For 8 crystals of space group P3m1 that contain nitrogen I computed the density, density of states near the Fermi level and lattice parameter a with AM05 in SIESTA, and the results are collected in the table below. The mean atomic mass is included for reference and follows from the formula, not from any calculation.

| crystal | density (g/cm³) | DOS within 0.2 eV of the Fermi level (states/eV per atom) | mean atomic mass (u) | a (Å) |
|---|---|---|---|---|
| Ta3VN2 | 13.8 | 0.45 | 103.6 | 3.03 |
| TaVN | 11.5 | 0.46 | 82.0 | 2.98 |
| WMoN2 | 11.0 | 0.64 | 77.0 | 2.91 |
| Ga2SbN | 5.9 | 0.34 | 68.8 | 3.63 |
| Ga3As2N | 5.4 | 0.10 | 62.2 | 3.78 |
| HfTiNb2C2N2 | 9.0 | 0.23 | 58.0 | 3.06 |
| TiNbCN | 6.5 | 0.45 | 41.7 | 3.03 |
| AlMoN2 | 5.7 | 0.73 | 37.7 | 2.99 |

Of all the entries, Ga3As2N shows the largest lattice parameter a (3.78 Å) and WMoN2 the smallest (2.91 Å). Crystals with a larger lattice parameter a tend to have a lower density of states near the Fermi level, though the trend is not strict. This does not hold for Ga2SbN and HfTiNb2C2N2: the lattice parameter a of Ga2SbN is larger (3.63 Å compared with 3.06 Å), but its density of states near the Fermi level is higher, 0.34 states/eV per atom against 0.23 states/eV per atom. Despite a very similar lattice parameter a, 2.98 Å and 2.99 Å, the density of states near the Fermi level of TaVN (0.46 states/eV per atom) is clearly different from that of AlMoN2 (0.73 states/eV per atom).